Films that contain aluminium: minimum direct gap, ionisation energy and electron affinity

This page collects calculated minimum direct gap, ionisation energy and electron affinity for 12 films that contain aluminium. The calculations used HSE06 in VASP 6.6.1. The crystal structures were relaxed beforehand with r2SCAN.

| crystal | crystal structure | film | minimum direct gap (eV) | ionisation energy (eV) | electron affinity (eV) |
|---|---|---|---|---|---|
| NbAlO4(010) | Pbcn | 5.6 Å | 5.57 | 8.6 | 3.1 |
| AlBN2(010) | Pmc2_1 | 5.0 Å | 4.09 | 6.9 | 3.5 |
| Al2PN(11-20) | P3m1 | 3.5 Å | 3.76 | 6.4 | 2.7 |
| Al4GaAsP4(11-20) | R3m | 5.8 Å | 1.13 | 6.0 | 4.9 |
| AlGa3PN3(010) | Cm | 5.0 Å | 2.38 | 5.9 | 3.6 |
| AlTlAsP(11-20) | P3m1 | 8.2 Å | 1.61 | 5.5 | 3.9 |
| Al4SbAsP2(11-20) | R3m | 10.1 Å | 1.49 | 5.4 | 4.3 |
| AlSb(110) | zinc blende | 8.7 Å | 1.92 | 5.3 | 3.9 |
| AlGa2Sb2As(11-20) | P3m1 | 8.5 Å | 1.65 | 5.2 | 3.8 |
| Al2GaInSb4(010) | Cm | 11.0 Å | 1.32 | 5.1 | 4.0 |
| Al2Ga3Sb4As(100) | Imm2 | 6.4 Å | 0.93 | 5.1 | 4.6 |
| BaAlGeF(101) | P4/nmm | 7.7 Å | 0.36 | 2.3 | 2.0 |

Of all entries, NbAlO4(010) has the highest ionisation energy, 8.6 eV. BaAlGeF(101) has the lowest one, 2.3 eV. Where the ionisation energy is higher, the minimum direct gap is usually larger too.

An example against the trend: Al4GaAsP4(11-20) has an ionisation energy of 6.0 eV, AlSb(110) one of 5.3 eV. The minimum direct gap of Al4GaAsP4(11-20) is 1.13 eV, which is smaller than 1.92 eV for AlSb(110). Al4SbAsP2(11-20) and AlGa2Sb2As(11-20) are another exception. Al4SbAsP2(11-20) has the higher ionisation energy, with 5.4 eV against 5.2 eV. Yet its minimum direct gap is smaller, with 1.49 eV against 1.65 eV.